This table holds calculated effective electron mass, band gap and effective hole mass for 12 crystals that contain gallium. The calculations used PBE+D3 as implemented in GPAW. Structures: relaxed with PBE before these calculations. Mean atomic mass is taken from the formula, not from the calculations.

<table>
<tr><th>crystal</th><th>electron mass (mₑ)</th><th>band gap (eV)</th><th>mean atomic mass (u)</th><th>hole mass (mₑ)</th></tr>
<tr><td>AlGa3In2P6 (C2)</td><td>0.10</td><td>1.4</td><td>54</td><td>0.21</td></tr>
<tr><td>AlGa3In2AsP5 (P1)</td><td>0.09</td><td>1.1</td><td>58</td><td>0.18</td></tr>
<tr><td>Al2Ga3InN6 (P3m1)</td><td>0.19</td><td>1.1</td><td>38</td><td>0.70</td></tr>
<tr><td>Ga3InP4 (Pm)</td><td>0.11</td><td>0.9</td><td>56</td><td>0.22</td></tr>
<tr><td>Ga3InN4 (Pm)</td><td>0.11</td><td>0.9</td><td>48</td><td>0.31</td></tr>
<tr><td>Ga2AsP (P-4m2)</td><td>0.06</td><td>0.9</td><td>61</td><td>0.13</td></tr>
<tr><td>AlGaIn6P8 (P1)</td><td>0.08</td><td>0.8</td><td>65</td><td>0.19</td></tr>
<tr><td>AlGaTlP3 (Imm2)</td><td>0.07</td><td>0.7</td><td>66</td><td>0.16</td></tr>
<tr><td>Ga2InN3 (P6_3mc)</td><td>0.08</td><td>0.5</td><td>49</td><td>0.25</td></tr>
<tr><td>GaCuSeS (Cc)</td><td>0.07</td><td>0.4</td><td>61</td><td>0.21</td></tr>
<tr><td>AlGa3In2As5P (P1)</td><td>0.03</td><td>0.3</td><td>73</td><td>0.07</td></tr>
<tr><td>Ga4In4As3P5 (Cm)</td><td>0.03</td><td>0.3</td><td>70</td><td>0.07</td></tr>
</table>

Of the listed crystals, 3 contain nitrogen. Their mean effective hole mass is 0.42 mₑ, against 0.16 mₑ for the remainder. Where the mean atomic mass is higher, the effective hole mass is usually smaller. Compare AlGaIn6P8 and Ga2AsP: mean atomic mass 65 u against 61 u, effective hole mass 0.19 mₑ against 0.13 mₑ. Despite the higher mean atomic mass, AlGaIn6P8 has the larger effective hole mass.

Band gaps calculated with PBE+D3 are usually smaller than measured ones.